### Sheets that contain germanium: calculated minimum direct gap, effective hole mass and mean nearest-neighbour distance

This table holds calculated values, not measured ones: the minimum direct gap, effective hole mass and mean nearest-neighbour distance of 9 sheets that contain germanium, obtained with rev-vdW-DF2 in VASP 6.6.1.

| crystal | form | minimum direct gap (eV) | hole mass (mₑ) | mean nearest-neighbour distance (Å) |
|---|---|---|---|---|
| GeTe | single layer | 0.914 | 0.14 | 2.737 |
| Ge3SnSe4 | single layer | 1.151 | 0.20 | 2.581 |
| Ge5Sn3Se5S3 | 2 layers | 0.765 | 0.27 | 2.570 |
| Ge2TeSe | 3 layers | 0.465 | 0.28 | 2.634 |
| Ge6Sn2Se5S3 | 2 layers | 0.940 | 0.36 | 2.542 |
| GeSnS2 | 3 layers | 0.984 | 0.42 | 2.507 |
| GeSnSeS | 3 layers | 1.032 | 0.46 | 2.566 |
| GeSn2Se3S3 | single layer | 0.512 | 0.65 | 2.564 |
| GeSiO3 | 2 layers | 3.769 | 1.02 | 1.827 |

The largest effective hole mass in the table belongs to GeSiO3, at 1.02 mₑ, and the smallest to GeTe, at 0.14 mₑ. On the whole, the mean nearest-neighbour distance is smaller where the effective hole mass is larger, though not in every case. GeSnSeS and Ge6Sn2Se5S3 go against this: with 0.46 mₑ against 0.36 mₑ, GeSnSeS has the larger effective hole mass, while its mean nearest-neighbour distance (2.566 Å) is larger than that of Ge6Sn2Se5S3 (2.542 Å).